### Table of mean nearest-neighbour distance and density for crystals that contain strontium

In the table I have put together the mean nearest-neighbour distance and density of 14 crystals that contain strontium. I calculated every value myself in MACE 0.3.16 at the MACE-MPA-0+D3(BJ) level.

```
crystal               mean nearest-neighbour distance (Å)  density (g/cm³)
SrCaLi4Nb4O14 (Amm2)                                 2.00             4.37
SrCaTi2O6 (P4mm)                                     2.05             4.48
SrLi2Nb2O7 (Cmcm)                                    2.02             4.61
SrCaZr2O6 (Cmmm)                                     2.19             4.89
SrTiO3 (P4mm)                                        2.08             5.06
SrGeO3 (R32)                                         2.05             5.32
BaSrTi2O6 (Imm2)                                     2.07             5.50
BaSrTi2O6 (I4mm)                                     2.09             5.52
SrCaSn2O6 (Amm2)                                     2.13             5.66
Sr2NbGaO6 (Fm-3m)                                    2.14             5.75
Sr2NiTeO6 (I4/m)                                     2.09             5.99
Sr2ZrPbO6 (Fm-3m)                                    2.26             6.33
SrTi2PbO6 (P4/mmm)                                   2.13             6.63
SrCd2O3 (Immm)                                       2.30             6.65
```

There is a rough trend in the table. The crystals with a larger mean nearest-neighbour distance usually also have a higher density. An example that breaks the pattern is SrCaZr2O6 compared with Sr2NiTeO6. Its mean nearest-neighbour distance (2.19 Å) is larger than that of Sr2NiTeO6 (2.09 Å), and still its density (4.89 g/cm³) is lower than the 5.99 g/cm³ of Sr2NiTeO6.